We calculated the density of states near the Fermi level, product of resistivity and mean free path and c-axis Drude plasma energy of 8 crystals of space group I4/mmm. The calculations used PBEsol and were run in VASP.

| crystal | DOS within 0.2 eV of the Fermi level (states/eV per atom) | resistivity × mean free path (×10⁻¹⁶ Ω m²) | c-axis Drude plasma energy (eV) |
|---|---|---|---|
| Ag3Au | 0.267 | 9.3 | 8.6 |
| AgAu3 | 0.273 | 9.2 | 8.4 |
| Ta2NbC3 | 0.281 | 8.8 | 4.4 |
| LaAu2Ge2 | 0.284 | 17.3 | 5.3 |
| Pd3Sn | 0.343 | 10.8 | 7.5 |
| CaPd2Si2 | 0.529 | 10.8 | 5.4 |
| NbNi2Si2 | 0.588 | 14.1 | 4.3 |
| NbAu2 | 0.731 | 12.9 | 3.9 |

The density of states near the Fermi level and the c-axis Drude plasma energy tend to move in opposite directions. A higher density of states near the Fermi level usually comes with a lower c-axis Drude plasma energy. Pd3Sn and Ta2NbC3 break the tendency. With 0.343 states/eV per atom, Pd3Sn has a higher density of states near the Fermi level than Ta2NbC3, which has 0.281 states/eV per atom. Yet the c-axis Drude plasma energy of Pd3Sn, 7.5 eV, is higher than that of Ta2NbC3, 4.4 eV. The density of states near the Fermi level ranges from 0.267 states/eV per atom for Ag3Au to 0.731 states/eV per atom for NbAu2.